Crystals that contain silicon compared by mean nearest-neighbour distance, density and formation energy

Values of mean nearest-neighbour distance, density and formation energy were computed with AM05 in VASP for 11 crystals that contain silicon. They are listed below. The column of mean atomic mass is derived from the formula of each crystal rather than calculated.

| crystal | structure | mean nearest-neighbour distance (Å) | density (g/cm³) | formation energy (eV/atom) | mean atomic mass (u) |
|---|---|---|---|---|---|
| Si2Ge3C | P3m1 | 2.1987 | 4.304 | 0.409 | 47.68 |
| CoSi2 | Cmce | 2.3201 | 5.264 | -0.594 | 38.37 |
| FeRuSi4 | P4/mmm | 2.3137 | 5.493 | -0.393 | 44.88 |
| CoRuSi4 | P4/mmm | 2.3128 | 5.584 | -0.473 | 45.39 |
| MoSi2 | P6_222 | 2.5465 | 6.413 | -0.635 | 50.71 |
| Ti3Co3SiGe2 | P-6 | 2.3956 | 6.986 | -0.737 | 54.86 |
| NiMoSi | half-Heusler | 2.3934 | 7.188 | -0.005 | 60.91 |
| Hf3TiSi4 | Cmmm | 2.5865 | 8.084 | -0.557 | 86.96 |
| Ta3Si5Ge | Cm | 2.6634 | 9.591 | -0.504 | 83.99 |
| Pd6SiGe2 | P3 | 2.4784 | 10.381 | -0.653 | 90.21 |
| NiPdPt4Si3 | Pm | 2.3905 | 13.965 | -0.718 | 114.41 |

The mean atomic mass and the density tend to increase together: crystals with a higher mean atomic mass mostly have a higher density. This does not hold for Si2Ge3C and FeRuSi4: Si2Ge3C has the higher mean atomic mass of the two, 47.68 u compared with 44.88 u, while its density of 4.304 g/cm³ is lower than the 5.493 g/cm³ of FeRuSi4. Although the atoms of Si2Ge3C are heavier on average, Si2Ge3C is less dense than FeRuSi4. This is because its volume per atom, 18.4 Å³, is larger than that of FeRuSi4, 13.6 Å³, by a greater factor. NiPdPt4Si3 has the highest density (13.965 g/cm³) and Si2Ge3C the lowest (4.304 g/cm³).